For 11 single layers that contain sulfur, the minimum direct gap and in-plane Young's modulus were calculated with PBE using CP2K, and the results are collected below.

| crystal | minimum direct gap (eV) | in-plane Young's modulus (N/m) |
|---|---|---|
| PbS | 2.143 | 18.7 |
| InSbS3 | 1.466 | 20.7 |
| Ge2SeS | 1.386 | 23.9 |
| InS | 1.686 | 52.4 |
| Cd2SeS | 1.628 | 57.6 |
| ZrSnS4 | 0.751 | 58.0 |
| Bi2S3 | 1.466 | 70.4 |
| SbAsS3 | 1.183 | 73.0 |
| TiS3 | 0.298 | 86.3 |
| WMoTe3S | 1.109 | 91.8 |
| HfS3 | 1.230 | 93.6 |

Of all the crystals listed, HfS3 comes out with the highest in-plane Young's modulus (93.6 N/m), while PbS has the lowest (18.7 N/m). In general, where the minimum direct gap is larger, the in-plane Young's modulus is lower, with some exceptions. It does not hold for HfS3 and ZrSnS4. Here the crystal with the larger minimum direct gap, HfS3 (1.230 eV against 0.751 eV), is also the one whose in-plane Young's modulus is higher (93.6 N/m against 58.0 N/m).